## Basal-plane product of resistivity and mean free path, c-axis Drude plasma energy and Fermi velocity for crystals that contain hafnium

Using r2SCAN as implemented in the unnamed code, the basal-plane product of resistivity and mean free path, c-axis Drude plasma energy and Fermi velocity were calculated for 15 crystals that contain hafnium. The results are shown below.

```
crystal  structure  basal-plane product of resistivity and mean free path (×10⁻¹⁶ Ω m²)  c-axis Drude plasma energy (eV)  mean Fermi velocity (×10⁵ m/s)
HfTiGe2     P4/mmm                                                                34.99                              2.6                             4.1
HfTiN2       P-6m2                                                                25.09                              5.6                             5.0
HfWSi         P3m1                                                                17.79                              2.4                             3.4
HfAu2       I4/mmm                                                                17.75                              2.8                             3.3
Hf2AlN        R-3m                                                                16.37                              4.4                             5.5
HfAl3       I4/mmm                                                                14.86                              4.8                             7.0
HfWC2        P-3m1                                                                14.45                              3.7                             4.0
HfRuN         P3m1                                                                13.92                              5.6                             3.7
HfNbC          R3m                                                                12.48                              5.2                             4.1
HfTiPC        P3m1                                                                12.16                              3.2                             3.1
Hf2Pd       I4/mmm                                                                12.06                              4.6                             5.0
ZrHfAsC       P3m1                                                                11.89                              2.6                             3.3
HfTiAsC       P3m1                                                                10.22                              2.2                             2.8
HfTaCu2      P-6m2                                                                 9.26                              4.3                             3.0
ZrHfN2        R-3m                                                                 7.33                              7.1                             8.6
```

As a rule, the c-axis Drude plasma energy and the Fermi velocity rise together here, although the rule need not hold for every pair. Check HfRuN and Hf2AlN for yourself. HfRuN has the higher c-axis Drude plasma energy (5.6 eV, against 4.4 eV for Hf2AlN), yet its Fermi velocity (3.7 ×10⁵ m/s) is lower than that of Hf2AlN (5.5 ×10⁵ m/s).

A mean c-axis Drude plasma energy of 5.7 eV is found for the 4 crystals that contain nitrogen, and one of 3.5 eV for the rest. Looking down the c-axis Drude plasma energy column, the largest value belongs to ZrHfN2 (7.1 eV) and the smallest to HfTiAsC (2.2 eV).

Whether all of these crystals can be made is not something such calculations reveal. Some have only been studied on paper.